Table of lattice parameter b, band gap and density for crystals of space group Pnma that contain tellurium

For 6 crystals of space group Pnma that contain tellurium, we calculated the lattice parameter b, band gap and density with r2SCAN, using VASP. The results are collected in the table.

| crystal | b (Å) | band gap (eV) | density (g/cm³) |
|---|---|---|---|
| TlAgTe | 4.91 | 0.9 | 8.55 |
| ZrTe | 3.81 | 0.0 | 7.33 |
| LaAsTe | 4.20 | 0.2 | 6.54 |
| CuAsTe | 4.20 | 0.0 | 5.95 |
| Ba2CdTe3 | 4.79 | 1.9 | 5.56 |
| KNaTe | 5.15 | 2.7 | 3.10 |

The lattice parameter b ranges from 3.81 Å for ZrTe to 5.15 Å for KNaTe. On the whole, the band gap rises with the lattice parameter b: where the lattice parameter b is larger, the band gap is mostly larger too. One exception is TlAgTe, whose lattice parameter b of 4.91 Å is larger than the 4.79 Å of Ba2CdTe3, whilst its band gap, 0.9 eV, is smaller than 1.9 eV.